### Density, Fermi velocity and lattice parameter a across crystals of the CsCl type

Here we report the density, Fermi velocity and lattice parameter a for 12 crystals of the CsCl type, all calculated with r2SCAN+rVV10 using VASP.

```
crystal  density (g/cm³)  mean Fermi velocity (×10⁵ m/s)   a (Å)
HfPt              17.218                            6.79  3.3028
ScPt              11.314                            7.74  3.2783
AgMo              10.403                            4.22  3.1924
NbRu              10.160                            3.46  3.1650
CdAg               9.929                           15.16  3.3274
HgCl               8.553                            3.95  3.5785
LiPb               8.162                           15.32  3.5187
LaAg               7.502                            5.37  3.7942
ScCd               6.035                            4.02  3.5115
ScNi               5.553                            6.55  3.1412
YCl                5.079                            8.91  3.4386
LiMg               1.300                            9.63  3.4173
```

LiPb has the highest Fermi velocity in the table, at 15.32 ×10⁵ m/s, and NbRu has the lowest, at 3.46 ×10⁵ m/s. Knowing the Fermi velocity of a crystal here tells little about its density.